Crystals with the wurtzite structure compared by effective electron mass and band gap

For 16 crystals with the wurtzite structure the table gives effective electron mass and band gap. The numbers were calculated with WC, run in FLEUR MaX-R8.1. Structure relaxation was done first, with PBEsol, and the values here build on those structures.

\begin{tabular}{lrr}
\hline
crystal & electron mass (mₑ) & band gap (eV) \\
\hline
BN & 0.41 & 5.01 \\
LiBr & 0.39 & 4.84 \\
AlN & 0.30 & 4.11 \\
BeS & 0.41 & 3.46 \\
MgO & 0.34 & 3.37 \\
MgS & 0.25 & 3.30 \\
MgSe & 0.19 & 2.50 \\
MgTe & 0.17 & 2.38 \\
GeC & 0.33 & 2.26 \\
SiC & 0.35 & 2.16 \\
ZnS & 0.17 & 2.12 \\
GaN & 0.17 & 1.88 \\
CdS & 0.12 & 1.06 \\
BP & 0.34 & 0.86 \\
ZnO & 0.13 & 0.70 \\
CdSe & 0.05 & 0.52 \\
\hline
\end{tabular}

The band gap spans from CdSe, at 0.52 eV, to BN, at 5.01 eV. Crystals with a larger effective electron mass tend to have a larger band gap as well, though not in every case. The trend fails for BP and MgTe. BP leads in effective electron mass, 0.34 mₑ to 0.17 mₑ, and yet its band gap of 0.86 eV is smaller than the 2.38 eV of MgTe.